Calculated here with PBEsol in GPAW: formation energy, minimum optical phonon frequency and mean nearest-neighbour distance of 9 crystals that contain lead, one row per crystal.

| crystal | formation energy (eV/atom) | min. optical phonon at Γ (cm⁻¹) | mean nearest-neighbour distance (Å) |
|---|---|---|---|
| Ba3PbS4 (Pm-3m) | -1.72 | -110.9 | 3.1253 |
| Pb4TeSe2S (C2/m) | -0.48 | 30.7 | 3.0263 |
| ZnPbSe2 (R-3m) | -0.44 | 32.3 | 2.7644 |
| CaPbBi2 (P4/mmm) | -0.42 | 55.2 | 3.4308 |
| ZnPbSeS (P4/mmm) | -0.35 | -129.2 | 2.7889 |
| CaLiPb2 (F-43m) | -0.29 | 67.4 | 3.2952 |
| Si5PbC6 (P31m) | 0.08 | 156.3 | 1.9144 |
| MnCo2Pb (Heusler) | 0.24 | 181.1 | 2.6022 |
| Si3Pb (P-4m2) | 0.28 | 73.3 | 2.4529 |

Sorting by minimum optical phonon frequency roughly sorts by formation energy as well, with a higher minimum optical phonon frequency usually meaning a higher formation energy. An exception is Pb4TeSe2S against ZnPbSeS. Its minimum optical phonon frequency is higher (30.7 cm⁻¹ against -129.2 cm⁻¹), yet its formation energy is lower (-0.48 eV/atom against -0.35 eV/atom). The 3 crystals that contain sulfur have a mean minimum optical phonon frequency of -69.8 cm⁻¹, against 94.3 cm⁻¹ for the rest. MnCo2Pb has the highest minimum optical phonon frequency of the set, 181.1 cm⁻¹, while the lowest minimum optical phonon frequency is that of ZnPbSeS, -129.2 cm⁻¹.

In this table, a minus sign on a phonon frequency means that the frequency is imaginary, and with such a mode the structure cannot be stable in its present form.